Maximum zone-centre phonon frequency without LO shift, volume per atom and minimum optical phonon frequency of crystals that contain silicon, calculated values

For this sheet I ran PET-OMAD-S calculations in UPET 0.3.1 on 7 crystals that contain silicon. The table gives the resulting maximum zone-centre phonon frequency without LO shift, volume per atom and minimum optical phonon frequency. Unlike the other columns, the mean atomic mass comes from the formula and not from any calculation.

<table>
<tr><th>crystal</th><th>structure</th><th>max. phonon at Γ, no LO shift (cm⁻¹)</th><th>volume per atom (Å³)</th><th>min. optical phonon at Γ (cm⁻¹)</th><th>mean atomic mass (u)</th></tr>
<tr><td>Hf3SiCN3</td><td>P4mm</td><td>641.51</td><td>11.28</td><td>-327.7</td><td>77.2</td></tr>
<tr><td>Li6WSiSe8</td><td>P-42m</td><td>450.78</td><td>29.31</td><td>11.9</td><td>55.3</td></tr>
<tr><td>SiSn2Pb5</td><td>R3m</td><td>287.08</td><td>36.72</td><td>15.3</td><td>162.7</td></tr>
<tr><td>ZrSiGeC</td><td>P3m1</td><td>631.68</td><td>18.13</td><td>126.4</td><td>51.0</td></tr>
<tr><td>Si4SnC5</td><td>I-4m2</td><td>856.84</td><td>11.33</td><td>135.2</td><td>29.1</td></tr>
<tr><td>SiGe5N8</td><td>I-4</td><td>861.16</td><td>11.00</td><td>149.8</td><td>35.9</td></tr>
<tr><td>LiInSi</td><td>half-Heusler</td><td>285.76</td><td>19.92</td><td>242.8</td><td>49.9</td></tr>
</table>

The volume per atom and the maximum zone-centre phonon frequency without LO shift tend to move in opposite directions: where the volume per atom is larger, the maximum zone-centre phonon frequency without LO shift is mostly lower. The tendency does not hold for Li6WSiSe8 and LiInSi: although the volume per atom of Li6WSiSe8 (29.31 Å³) is larger than that of LiInSi (19.92 Å³), the maximum zone-centre phonon frequency without LO shift of Li6WSiSe8 (450.78 cm⁻¹) is higher than that of LiInSi (285.76 cm⁻¹). Averaged over the 3 crystals that contain carbon, the volume per atom is 13.58 Å³. The remaining crystals average 24.24 Å³. A negative entry in this phonon table stands for an imaginary frequency, so I conclude that the structure is not stable in this form.